Values of lattice parameter a, density and formation energy for 18 crystals of space group P-62m that contain silicon. They were calculated in UPET 0.3.1 with PET-OMat-S.

```json
[
  {"crystal": "VCoSi", "a (Å)": 5.972, "density (g/cm³)": 6.305, "formation energy (eV/atom)": -0.5426},
  {"crystal": "VNiSi", "a (Å)": 6.008, "density (g/cm³)": 6.215, "formation energy (eV/atom)": -0.5484},
  {"crystal": "TiCoSi", "a (Å)": 6.066, "density (g/cm³)": 5.756, "formation energy (eV/atom)": -0.7837},
  {"crystal": "PdPtSi", "a (Å)": 6.417, "density (g/cm³)": 12.364, "formation energy (eV/atom)": -0.7170},
  {"crystal": "CoSiGe", "a (Å)": 6.483, "density (g/cm³)": 6.375, "formation energy (eV/atom)": 0.2454},
  {"crystal": "Fe6SiGe2", "a (Å)": 6.485, "density (g/cm³)": 7.611, "formation energy (eV/atom)": -0.1662},
  {"crystal": "Pt2Si", "a (Å)": 6.492, "density (g/cm³)": 15.567, "formation energy (eV/atom)": -0.6250},
  {"crystal": "GaNi6Si2", "a (Å)": 6.561, "density (g/cm³)": 7.807, "formation energy (eV/atom)": -0.4376},
  {"crystal": "NiRuSi", "a (Å)": 6.591, "density (g/cm³)": 8.312, "formation energy (eV/atom)": -0.3574},
  {"crystal": "NbCrSi", "a (Å)": 6.638, "density (g/cm³)": 6.749, "formation energy (eV/atom)": -0.4997},
  {"crystal": "Ti12Si4BC", "a (Å)": 6.763, "density (g/cm³)": 4.519, "formation energy (eV/atom)": -0.6336},
  {"crystal": "Ti6Si2B", "a (Å)": 6.778, "density (g/cm³)": 4.440, "formation energy (eV/atom)": -0.6405},
  {"crystal": "VWSi", "a (Å)": 6.847, "density (g/cm³)": 10.221, "formation energy (eV/atom)": -0.2766},
  {"crystal": "Ti3Ta3SiGe2", "a (Å)": 6.895, "density (g/cm³)": 9.772, "formation energy (eV/atom)": -0.5454},
  {"crystal": "YZnSi", "a (Å)": 6.937, "density (g/cm³)": 5.233, "formation energy (eV/atom)": -0.5629},
  {"crystal": "Ga6Si2B", "a (Å)": 6.952, "density (g/cm³)": 5.422, "formation energy (eV/atom)": 0.3353},
  {"crystal": "Ti3W3SiGe2", "a (Å)": 7.017, "density (g/cm³)": 10.279, "formation energy (eV/atom)": -0.4202},
  {"crystal": "ZrWSi", "a (Å)": 7.043, "density (g/cm³)": 9.923, "formation energy (eV/atom)": -0.5558}
]
```

- The lattice parameter a of ZrWSi is 7.043 Å, the largest here. The lattice parameter a of VCoSi is 5.972 Å, the smallest here.
- Formation energy says little about lattice parameter a in this set. No clear pattern shows.
- Mean lattice parameter a: 6.174 Å for the 3 crystals that contain cobalt, 6.695 Å for the rest.